## Calculated Fermi velocity, formation energy and volume per atom for crystals that contain tantalum

Using VASP 6.6.1 with PBE, Fermi velocity, formation energy and volume per atom were calculated for 6 crystals that contain tantalum. The table gives the results.

| crystal | structure | mean Fermi velocity (×10⁵ m/s) | formation energy (eV/atom) | volume per atom (Å³) |
|---|---|---|---|---|
| TaMoN2 | Imm2 | 4.854 | −0.761 | 10.6 |
| TaNbN2 | P4/mmm | 8.213 | −0.927 | 10.8 |
| TiTaC2 | Pmm2 | 2.654 | −0.195 | 11.3 |
| TiTaAlC | R3m | 3.615 | −0.619 | 14.3 |
| TiTaCu2 | Pmm2 | 3.566 | 0.170 | 15.0 |
| HfTa | P4/mmm | 4.348 | 0.196 | 20.3 |

The volume per atom ranges from 10.6 Å³ for TaMoN2 to 20.3 Å³ for HfTa. In general, formation energy and volume per atom go up together here, with a few departures. TaMoN2 and TaNbN2 go against this: TaMoN2 has the higher formation energy (−0.761 eV/atom against −0.927 eV/atom), yet its volume per atom is smaller, 10.6 Å³ against 10.8 Å³.

Usually PBE overestimates volumes a little, so the densities are a little low.